This table covers 10 crystals of space group Imm2 that contain arsenic. Its columns give the Young's modulus and density. The numbers come from MACE-MPA-0+D3(BJ) calculations run in MACE 0.3.16. A calculation does not prove that a crystal can be made. Some of these crystals exist only on paper.

```
crystal,Young's modulus (GPa),density (g/cm³)
GaIn4As5,58.7,5.45
Al3BiAs2,70.4,4.83
Al2GaSbAs2,82.1,4.47
Al4GaAs5,93.6,4.02
Al2GaAs3,93.8,4.23
Al2InSbAs2,66.8,4.66
Al2GaB2As5,102.7,4.61
GaIn4SbAs4,56.9,5.51
Al2BSbAs2,87.0,4.43
In5SbAs2P2,56.7,5.28
```

Let us start with the density. GaIn4SbAs4 has the highest density in the table, at 5.51 g/cm³. Al4GaAs5 has the lowest, at 4.02 g/cm³. Now compare the density with the Young's modulus. Crystals with a higher density mostly have a lower Young's modulus. This is a tendency, not a strict rule. Take Al2GaB2As5 and Al4GaAs5 as a counterexample. Their density values are 4.61 g/cm³ and 4.02 g/cm³. Their Young's modulus values are 102.7 GPa and 93.6 GPa. So Al2GaB2As5 has the higher density, but its Young's modulus is higher. Some crystals contain aluminium. There are 7 of them. On average, their density is 4.46 g/cm³. For the others, the average is 5.41 g/cm³.